We report the change in volume per atom and distance to the site's neighbours of 14 point defects in crystals that contain silicon, calculated at the PBEsol level with GPAW.

```
crystal,crystal structure,defect,change in volume (%),mean distance to neighbours (Å)
Si3Ge5Sn2,R3m,"B-doped, cell of 30 atoms",-3.344,2.1627
Si5Ge4Sn3,P3m1,16.7% Ga,-1.781,2.4983
Si2Ge2SnC,P3m1,"25% B, −2% biaxial strain in the (0001) plane",-1.414,1.5642
CoNi3Si8,Pm-3m,"Fe-doped, cell of 48 atoms",-0.306,2.2980
Si5Ge2C3,C2,20% Al,-0.138,2.0817
Si2GeC,Cm,25% As,0.103,2.3826
RuSi,CsCl type,"Ge-doped, cell of 32 atoms",0.582,2.5556
SiGe2,F222,"12.5% As, −1% biaxial strain in the (110) plane",0.634,2.4405
TiSiGe,F222,25% Nb,0.681,2.7305
Si3Ge2C,I-4m2,16.7% Al,1.016,2.3982
CaSi2,R-3m,"Al-doped, cell of 24 atoms",1.440,2.4646
HfTiSi4,Amm2,25% Ga,2.496,2.6777
Si5Ge3,P-43m,10% Sb,3.325,2.5974
SiGe,P3m1,12.5% Sb,3.852,2.6901
```

The largest distance to the site's neighbours in the table belongs to TiSiGe with 25% Nb (2.7305 Å), and the smallest to Si2Ge2SnC with 25% B (1.5642 Å). A larger distance to the site's neighbours is, for the most part, accompanied by a larger change in volume per atom. Si5Ge4Sn3 with 16.7% Ga and Si2GeC with 25% As run counter to this tendency. The distance to the site's neighbours of Si5Ge4Sn3 with 16.7% Ga (2.4983 Å) exceeds that of Si2GeC with 25% As (2.3826 Å), whereas the change in volume per atom of Si5Ge4Sn3 with 16.7% Ga (-1.781 %) is smaller than that of Si2GeC with 25% As (0.103 %). A second counter-example is provided by Ge-doped RuSi and Si3Ge2C with 16.7% Al, where Ge-doped RuSi has the larger distance to the site's neighbours (2.5556 Å and 2.3982 Å, respectively) but its change in volume per atom is smaller (0.582 % and 1.016 %, respectively). Among the 3 crystals that contain tin, the mean distance to the site's neighbours is 2.0751 Å. The remaining crystals have a mean of 2.4834 Å. The distance to the site's neighbours of TiSiGe with 25% Nb (2.7305 Å) is very close to that of SiGe with 12.5% Sb (2.6901 Å), whereas their changes in volume per atom are distinctly different, at 0.681 % and 3.852 % respectively.